This table gives calculated values of the lattice parameter a and bulk modulus for 7 crystals with the half-Heusler structure. The calculations used PET-OMat-S as implemented in UPET.

| crystal | a (Å) | bulk modulus (GPa) |
|---|---|---|
| AlCoCu | 5.527 | 120.07 |
| ScAuGe | 6.290 | 102.28 |
| GdNiSb | 6.405 | 85.78 |
| YPtSn | 6.657 | 83.78 |
| CaCuBi | 6.703 | 50.87 |
| LaNiBi | 6.734 | 66.43 |
| BaSrSi | 7.839 | 23.44 |

Crystals with a larger lattice parameter a tend to have a lower bulk modulus. The trend does not hold everywhere. Compared with CaCuBi, LaNiBi has a larger lattice parameter a (6.734 Å against 6.703 Å), but its bulk modulus is higher (66.43 GPa against 50.87 GPa). Of the crystals in the table, AlCoCu has the highest bulk modulus at 120.07 GPa, and BaSrSi has the lowest, at 23.44 GPa.